## Transverse speed of sound and net spin moment per atom calculated for crystals that contain manganese

The table below gives transverse speed of sound and net spin moment per atom for 14 crystals that contain manganese. All values were obtained from PBE calculations carried out in the unnamed plane-wave code.

<table>
<tr><th>crystal</th><th>structure</th><th>transverse speed of sound (km/s)</th><th>net moment per atom (μB)</th></tr>
<tr><td>MnSi2</td><td>I4/mmm</td><td>4.89</td><td>0.31</td></tr>
<tr><td>MgMnO3</td><td>R-3</td><td>4.59</td><td>0.60</td></tr>
<tr><td>Mn2CoSi</td><td>F-43m</td><td>3.71</td><td>0.75</td></tr>
<tr><td>Ti2MnFe</td><td>P4/mmm</td><td>3.58</td><td>0.14</td></tr>
<tr><td>CaMnS2</td><td>I4_1/amd</td><td>3.29</td><td>0.00</td></tr>
<tr><td>SrMn2O4</td><td>I4_1/a</td><td>2.89</td><td>0.00</td></tr>
<tr><td>CaMnSe2</td><td>I4_1/amd</td><td>2.57</td><td>0.00</td></tr>
<tr><td>MnZnS2</td><td>Cm</td><td>2.53</td><td>0.00</td></tr>
<tr><td>MnZn3</td><td>Cu3Au type</td><td>2.49</td><td>0.66</td></tr>
<tr><td>Mn7FeNi8</td><td>Fmmm</td><td>2.45</td><td>2.15</td></tr>
<tr><td>BaMnBiP</td><td>I4/mmm</td><td>2.08</td><td>0.00</td></tr>
<tr><td>BaMnBiAs</td><td>I4/mmm</td><td>1.98</td><td>0.00</td></tr>
<tr><td>MnTe2</td><td>Pa-3</td><td>1.89</td><td>1.07</td></tr>
<tr><td>MnCdTe2</td><td>R3m</td><td>1.56</td><td>1.25</td></tr>
</table>

For these crystals, knowing the net spin moment per atom says little about the transverse speed of sound.